None of the numbers in this table were measured. They are the lattice parameter a, density and density of states near the Fermi level of 8 crystals of the CsCl type that contain cobalt, computed with HSE06 in the unnamed code. Only the mean atomic mass does not come from the calculations, since it is determined by the formula.

```
crystal	a (Å)	density (g/cm³)	DOS within 0.2 eV of the Fermi level (states/eV per atom)	mean atomic mass (u)
CoSi	2.7584	6.9	0.10	43.5
ZrCo	3.2422	7.3	0.35	75.1
VCo	2.9069	7.4	0.23	54.9
FeCo	2.8689	8.1	0.14	57.4
CoNi	2.8432	8.5	0.64	58.8
GaCo	2.8390	9.3	0.27	64.3
CoMo	2.9998	9.5	0.56	77.4
CoW	3.0060	14.8	0.44	121.4
```

Crystals with a higher mean atomic mass tend to have a larger lattice parameter a as well. The tendency does not hold everywhere. Compared with VCo, GaCo has a higher mean atomic mass (64.3 u against 54.9 u) but a smaller lattice parameter a (2.8390 Å against 2.9069 Å). The largest lattice parameter a belongs to ZrCo (3.2422 Å), while CoSi has the smallest (2.7584 Å).